Calculated values of density of states near the Fermi level and surface energy for films with (100) faces

Using r2SCAN in GPAW, we calculated the density of states near the Fermi level and surface energy of 18 films with (100) faces, which the table below summarizes.

```json
[
  {"crystal": "NaAlSi(100)", "crystal structure": "P4/nmm", "film": "10.3 Å", "DOS within 0.2 eV of the Fermi level (states/eV per atom)": 0.124, "surface energy (J/m²)": 0.7},
  {"crystal": "NbAsP(100)", "crystal structure": "C2/m", "film": "11.9 Å", "DOS within 0.2 eV of the Fermi level (states/eV per atom)": 0.254, "surface energy (J/m²)": 2.2},
  {"crystal": "LuCoCuP2(100)", "crystal structure": "I-4m2", "film": "3.8 Å", "DOS within 0.2 eV of the Fermi level (states/eV per atom)": 0.287, "surface energy (J/m²)": 1.2},
  {"crystal": "InAg(100)", "crystal structure": "C2/m", "film": "7.2 Å", "DOS within 0.2 eV of the Fermi level (states/eV per atom)": 0.319, "surface energy (J/m²)": 0.6},
  {"crystal": "NiSi(100)", "crystal structure": "Pmmn", "film": "8.8 Å", "DOS within 0.2 eV of the Fermi level (states/eV per atom)": 0.371, "surface energy (J/m²)": 1.6},
  {"crystal": "Al4CuRu(100)", "crystal structure": "I422", "film": "11.9 Å", "DOS within 0.2 eV of the Fermi level (states/eV per atom)": 0.434, "surface energy (J/m²)": 1.7},
  {"crystal": "NiCu5(100)", "crystal structure": "C2/m", "film": "11.3 Å", "DOS within 0.2 eV of the Fermi level (states/eV per atom)": 0.437, "surface energy (J/m²)": 1.8},
  {"crystal": "TiNbSi3Ge(100)", "crystal structure": "C2", "film": "4.2 Å", "DOS within 0.2 eV of the Fermi level (states/eV per atom)": 0.462, "surface energy (J/m²)": 1.5},
  {"crystal": "TiNbSi2Ge2(100)", "crystal structure": "C2", "film": "8.5 Å", "DOS within 0.2 eV of the Fermi level (states/eV per atom)": 0.497, "surface energy (J/m²)": 1.7},
  {"crystal": "TaSiAs(100)", "crystal structure": "P4/nmm", "film": "7.0 Å", "DOS within 0.2 eV of the Fermi level (states/eV per atom)": 0.583, "surface energy (J/m²)": 2.0},
  {"crystal": "ZrAl3(100)", "crystal structure": "I4/mmm", "film": "6.0 Å", "DOS within 0.2 eV of the Fermi level (states/eV per atom)": 0.645, "surface energy (J/m²)": 1.8},
  {"crystal": "Mo2SiC(100)", "crystal structure": "Pmn2_1", "film": "7.5 Å", "DOS within 0.2 eV of the Fermi level (states/eV per atom)": 0.704, "surface energy (J/m²)": 2.6},
  {"crystal": "HfSi(100)", "crystal structure": "Pnma", "film": "3.4 Å", "DOS within 0.2 eV of the Fermi level (states/eV per atom)": 0.783, "surface energy (J/m²)": 2.5},
  {"crystal": "HfVSi(100)", "crystal structure": "P4/nmm", "film": "9.1 Å", "DOS within 0.2 eV of the Fermi level (states/eV per atom)": 0.790, "surface energy (J/m²)": 2.8},
  {"crystal": "RuC2(100)", "crystal structure": "Pmmn", "film": "3.8 Å", "DOS within 0.2 eV of the Fermi level (states/eV per atom)": 0.793, "surface energy (J/m²)": 3.3},
  {"crystal": "IrRuO4(100)", "crystal structure": "P-42_1m", "film": "6.7 Å", "DOS within 0.2 eV of the Fermi level (states/eV per atom)": 0.819, "surface energy (J/m²)": 2.1},
  {"crystal": "TaW(100)", "crystal structure": "Cmmm", "film": "8.0 Å", "DOS within 0.2 eV of the Fermi level (states/eV per atom)": 0.993, "surface energy (J/m²)": 3.6},
  {"crystal": "Ti2Mo3(100)", "crystal structure": "C2/m", "film": "12.7 Å", "DOS within 0.2 eV of the Fermi level (states/eV per atom)": 1.058, "surface energy (J/m²)": 2.4}
]
```

A higher surface energy is, in most cases, accompanied by a higher density of states near the Fermi level. NbAsP(100) departs from this trend. Its surface energy is higher than that of TiNbSi3Ge(100) (2.2 J/m² against 1.5 J/m²), yet its density of states near the Fermi level is lower (0.254 states/eV per atom against 0.462 states/eV per atom).

A further exception involves Mo2SiC(100) and IrRuO4(100): Mo2SiC(100) has the higher surface energy (2.6 J/m² against 2.1 J/m² for IrRuO4(100)), while its density of states near the Fermi level (0.704 states/eV per atom) is lower than that of IrRuO4(100) (0.819 states/eV per atom). Values of the density of states near the Fermi level lie between 0.124 states/eV per atom, for NaAlSi(100), and 1.058 states/eV per atom, for Ti2Mo3(100).